Calculated minimum direct gaps for crystals of two elements

For 9 crystals of two elements, the minimum direct gaps given here were computed with PBEsol+SOC, using VASP. Structural relaxation was done separately, with r2SCAN, prior to the calculations reported here. The mean atomic mass needs no calculation of this kind, since it is fixed by the formula of each crystal.

| crystal | minimum direct gap (eV) | mean atomic mass (u) |
|---|---|---|
| GaS (Pnnm) | 2.0 | 50.9 |
| InP (P4_2/mnm) | 0.6 | 72.9 |
| LaN (wurtzite) | 1.5 | 76.5 |
| YN (P6_3/mmc) | 0.9 | 51.5 |
| InS (Pnnm) | 1.7 | 73.4 |
| InP (zinc blende) | 0.5 | 72.9 |
| TiO2 (fluorite) | 1.7 | 26.6 |
| CdSe (wurtzite) | 0.4 | 95.7 |
| AlN (wurtzite) | 4.2 | 20.5 |

The minimum direct gap and the mean atomic mass largely move against each other, and a lower mean atomic mass is found mostly among the crystals whose minimum direct gap is larger. Among the crystals that break the pattern are LaN and InP (zinc blende), where a larger minimum direct gap for LaN (1.5 eV against 0.5 eV) goes with a higher mean atomic mass (76.5 u against 72.9 u). Another departure from the trend appears with InS and YN. Although the minimum direct gap of InS is larger (1.7 eV compared with 0.9 eV for YN), its mean atomic mass (73.4 u) is higher than that of YN (51.5 u).